## A table of crystals that contain platinum with their Fermi velocity and density of states near the Fermi level

The values in the table were not taken from experiment but calculated with PBEsol in PySCF: they gave the Fermi velocity and density of states near the Fermi level of 8 crystals that contain platinum. We took the crystal structures as previously relaxed with PBE. The mean atomic mass needed no calculation of the kind described above, since it followed from the formula alone.

```
crystal   structure  mean Fermi velocity (×10⁵ m/s)  DOS within 0.2 eV of the Fermi level (states/eV per atom)  mean atomic mass (u)
Al2PtIr      P4/mmm                            8.64                                                       0.24                110.32
Al2CoPt     Heusler                            6.90                                                       0.28                 76.99
PtSn2      fluorite                            8.79                                                       0.36                144.17
Cu2Pt         P-3m1                            8.08                                                       0.37                107.39
GdAgHgPt      F-43m                            7.08                                                       0.50                165.20
GdCdHgPt      F-43m                            7.03                                                       0.57                166.33
NiPtRu2       P-6m2                            2.97                                                       1.34                113.98
TaPtRu2     Heusler                            2.89                                                       1.36                144.54
```

Crystals with a higher Fermi velocity mostly had a lower density of states near the Fermi level, though the tendency was not strict. Comparing Cu2Pt with Al2CoPt gave a counterexample. The Fermi velocity of Cu2Pt, 8.08 ×10⁵ m/s, was higher than that of Al2CoPt, 6.90 ×10⁵ m/s, whereas its density of states near the Fermi level, 0.37 states/eV per atom, was higher than the 0.28 states/eV per atom found for Al2CoPt. Of all entries, TaPtRu2 had the highest density of states near the Fermi level (1.36 states/eV per atom) and Al2PtIr the lowest density of states near the Fermi level (0.24 states/eV per atom).